# Calculated maximum zone-centre phonon frequency without LO shift and formation energy for crystals of three elements

The maximum zone-centre phonon frequency without LO shift and formation energy given below were computed for 12 crystals of three elements at the PET-MAD-S 1.6 level, with UPET used for all runs.

```
crystal             max. phonon at Γ, no LO shift (cm⁻¹)  formation energy (eV/atom)
ZrSi3Ge4 (Pm)                                        517                       0.053
Cu4SbAs (P4mm)                                       209                       0.044
InAuSb2 (R3m)                                        166                       0.025
InAu3Sn4 (P-3m1)                                     149                      −0.078
Ti3Al4Mo3 (Amm2)                                     515                      −0.265
CdSn4Se5 (I4/m)                                      142                      −0.462
Si3SnSe8 (P-4)                                       462                      −0.484
Pd2SiSn (Pmn2_1)                                     345                      −0.485
Hf3Ge3N8 (R3)                                        836                      −0.841
La2BiSb3 (Aem2)                                      139                      −0.967
BaLiAs (P-6m2)                                       345                      −1.150
Cs3Tl2Cl5 (P4/mmm)                                   168                      −1.826
```

The lowest formation energy is obtained for Cs3Tl2Cl5 (−1.826 eV/atom) and the highest formation energy for ZrSi3Ge4 (0.053 eV/atom). In this set of crystals, formation energy and maximum zone-centre phonon frequency without LO shift do not appear to be related in any clear way.